# Results: effective hole mass, band gap and formation energy of crystals that contain strontium

The values of effective hole mass, band gap and formation energy shown here for 15 crystals that contain strontium come from r2SCAN calculations carried out in the unnamed plane-wave code.

| crystal | structure | hole mass (mₑ) | band gap (eV) | formation energy (eV/atom) |
|---|---|---|---|---|
| SrLa4PbO8 | Amm2 | 2.46 | 3.26 | −3.122 |
| BaSr3O4 | Pm-3m | 0.89 | 2.93 | −2.882 |
| BaSrCa2Sb2O | I4mm | 0.27 | 1.00 | −1.897 |
| Sr3P2O8 | R-3m | 2.10 | 6.45 | −3.167 |
| Ba2SrS3 | Immm | 0.61 | 2.65 | −2.445 |
| SrAlGaSe4 | P4/nbm | 0.74 | 2.29 | −1.353 |
| SrZnO2 | Pnma | 1.66 | 2.78 | −2.323 |
| Ba4SrO5 | I4/m | 1.00 | 2.53 | −2.790 |
| SrMgO2 | Cmcm | 1.27 | 4.38 | −2.865 |
| SrSc2SnO6 | R32 | 1.63 | 1.94 | −2.939 |
| SrSc2TiO6 | P4/mmm | 0.78 | 0.32 | −2.771 |
| Sr4Te3S | Pm-3m | 0.41 | 2.29 | −2.085 |
| SrHf2PbO6 | Amm2 | 1.50 | 4.07 | −3.186 |
| Sr4Hf3O10 | I4/mmm | 1.43 | 4.30 | −3.545 |
| SrHgO2 | Pnma | 0.69 | 0.78 | −1.702 |

SrLa4PbO8 has the largest effective hole mass in the table, at 2.46 mₑ, while BaSrCa2Sb2O has the smallest effective hole mass, at 0.27 mₑ. On the whole, crystals with a larger effective hole mass have a lower formation energy, though the trend is not strict. This does not hold for SrZnO2 and BaSr3O4. The effective hole mass of SrZnO2 is larger (1.66 mₑ against 0.89 mₑ), but its formation energy of −2.323 eV/atom is higher than the −2.882 eV/atom of BaSr3O4. The mean effective hole mass is 1.31 mₑ for the 12 crystals that contain oxygen and 0.59 mₑ for all the others.